# Computed minimum direct gap, effective electron mass and effective hole mass for a set of crystals that contain chlorine

We calculated the minimum direct gap, effective electron mass and effective hole mass of 6 crystals that contain chlorine with LDA (VWN), using FLEUR, and the results are collected in the following table. Structural relaxation had been carried out beforehand using PBEsol. The values of the mean atomic mass derive from the formula of each crystal, not from the calculations.

| crystal | minimum direct gap (eV) | electron mass (mₑ) | mean atomic mass (u) | hole mass (mₑ) |
|---|---|---|---|---|
| Cu2ICl (P3m1) | 0.4 | 0.17 | 72 | 0.393 |
| Li5BrCl4 (I4/mmm) | 5.8 | 0.44 | 26 | 0.941 |
| SrClF (P4/nmm) | 5.6 | 0.54 | 47 | 1.415 |
| Ag2ICl (P3m1) | 0.7 | 0.18 | 95 | 0.425 |
| In2AuCl3 (P-3m1) | 1.1 | 0.29 | 89 | 0.546 |
| CsPbCl3 (cubic perovskite) | 1.8 | 0.25 | 89 | 0.175 |

Among the crystals considered, Li5BrCl4 has the largest minimum direct gap (5.8 eV) and Cu2ICl the smallest (0.4 eV). There is a tendency for the effective electron mass to increase along with the minimum direct gap: crystals with a larger minimum direct gap mostly have a larger effective electron mass. Not all crystals follow this pattern. The minimum direct gap is larger for Li5BrCl4 (5.8 eV) than for SrClF (5.6 eV), whereas the effective electron mass of Li5BrCl4 (0.44 mₑ) is smaller than that of SrClF (0.54 mₑ).